Fermi velocity and volume per atom computed for crystals of space group I4/mmm

Calculated values of Fermi velocity and volume per atom for 9 crystals of space group I4/mmm follow. Method: r2SCAN, program: unnamed code.

```
crystal  mean Fermi velocity (×10⁵ m/s)  volume per atom (Å³)
VNi3                              2.914                10.854
Al3Mo                             3.602                14.896
Pd2Pt                             3.015                15.012
Pt3W                              4.506                15.190
Au2Pd                             8.788                16.614
TiGe3                             5.410                16.893
TaGe3                             5.954                17.070
AgAu3                            12.863                17.458
Hf2Au                             5.510                20.297
```

The Fermi velocity and the volume per atom tend to increase together across the table. Counterexample: Au2Pd, Fermi velocity 8.788 ×10⁵ m/s, volume per atom 16.614 Å³, against Hf2Au, Fermi velocity 5.510 ×10⁵ m/s, volume per atom 20.297 Å³. The Fermi velocity is higher for Au2Pd, the volume per atom smaller. For the remaining entries the mean volume per atom is 14.986 Å³, against 18.123 Å³ for the 3 that contain gold. The volume per atom is largest for Hf2Au at 20.297 Å³ and smallest for VNi3 at 10.854 Å³.